Calculated minimum direct gap, electron affinity and ionisation energy of films that contain gallium

This table holds calculated values for 8 films that contain gallium. It gives their minimum direct gap, electron affinity and ionisation energy. HSE06 in the unnamed plane-wave code was used.

\begin{tabular}{lrrrrr}
\hline
crystal & crystal structure & film & minimum direct gap (eV) & electron affinity (eV) & ionisation energy (eV) \\
\hline
GaBiTeO6(11-20) & P312 & 5.2 Å & 3.82 & 4.32 & 8.13 \\
Ga2O3(100) & Pbcn & 11.0 Å & 4.10 & 3.47 & 7.51 \\
GaAg2BS4(100) & I-4 & 11.0 Å & 2.24 & 4.19 & 6.29 \\
ZnGaAgSe3(010) & Cm & 8.0 Å & 2.49 & 3.75 & 6.24 \\
Al2Ga3SbP4(11-20) & R3m & 5.9 Å & 0.75 & 4.77 & 5.51 \\
Ga2GeTe(110) & I-42d & 4.2 Å & 1.77 & 3.70 & 5.39 \\
GaAlSb2(110) & I-42d & 8.7 Å & 1.73 & 3.86 & 5.09 \\
RbGaSbH(11-20) & P3m1 & 6.5 Å & 1.66 & 2.43 & 4.09 \\
\hline
\end{tabular}

The largest value of the ionisation energy is 8.13 eV, for GaBiTeO6(11-20). The smallest is 4.09 eV, for RbGaSbH(11-20). Crystals with a higher ionisation energy mostly have a larger minimum direct gap. One exception is Al2Ga3SbP4(11-20). It has a higher ionisation energy than GaAlSb2(110) (5.51 eV against 5.09 eV), but a smaller minimum direct gap (0.75 eV against 1.73 eV). The 3 crystals that contain antimony have a mean ionisation energy of 4.90 eV. The others have a mean of 6.71 eV.